## Values of maximum atomic spin moments in a set of crystals that contain selenium

The table lists the maximum atomic spin moments of 7 crystals that contain selenium, calculated with TPSS in VASP. Before the property calculations, each structure was relaxed with PBE+D3(BJ). Mean atomic masses follow directly from the formulas and are not calculation results.

| crystal | mean atomic mass (u) | max. spin moment of an atom (μB) |
|---|---|---|
| VSe2 (CdI2 type) | 69.6 | 0.688 |
| PrBiSe2Cl2 (P4mm) | 96.5 | 1.908 |
| NbVSe4 (P-6m2) | 76.6 | 0.950 |
| VWSe2S2 (P-6m2) | 76.1 | 0.825 |
| VSe2 (P6_3/mmc) | 69.6 | 0.873 |
| VWSeS3 (P3m1) | 68.3 | 0.770 |
| CeBiSe2Cl2 (P4mm) | 96.3 | 0.858 |

PrBiSe2Cl2 has the largest maximum atomic spin moment (1.908 μB) and VSe2 (CdI2 type) the smallest maximum atomic spin moment (0.688 μB). The maximum atomic spin moment is usually larger where the mean atomic mass is higher. VWSe2S2 runs against this trend: its mean atomic mass is higher than that of VSe2 (P6_3/mmc) (76.1 u against 69.6 u), yet its maximum atomic spin moment is smaller (0.825 μB against 0.873 μB).